# Table of elastic constant C11 and Debye temperature: crystals that contain mercury

For each of 10 crystals that contain mercury, the table lists the elastic constant C11 and Debye temperature. These are computed values, obtained with PBE as implemented in SIESTA.

```
crystal,structure,C11 (GPa),elastic Debye temperature (K)
MgHgNF,P3m1,88,241.96
Hg4SeS3,P-43m,78,171.19
ZrCu2Hg,Heusler,179,312.70
LaHg,CsCl type,71,148.71
ZnHgS2,P3m1,82,221.28
HgZnTe2,R3m,62,162.10
CdHg4Te5,I-4m2,65,145.28
LiHgO,P4/mmm,164,288.53
HgRu2Si,P4/mmm,310,355.60
HgCdTe2,R3m,57,133.28
```

There is a tendency for the elastic constant C11 to be higher when the Debye temperature is higher. One exception is HgZnTe2. Its Debye temperature is higher than that of LaHg (162.10 K against 148.71 K), and still its elastic constant C11, at 62 GPa, is lower than that of LaHg, at 71 GPa. No crystal in the table exceeds the elastic constant C11 of HgRu2Si, which is 310 GPa, and none falls below that of HgCdTe2, which is 57 GPa.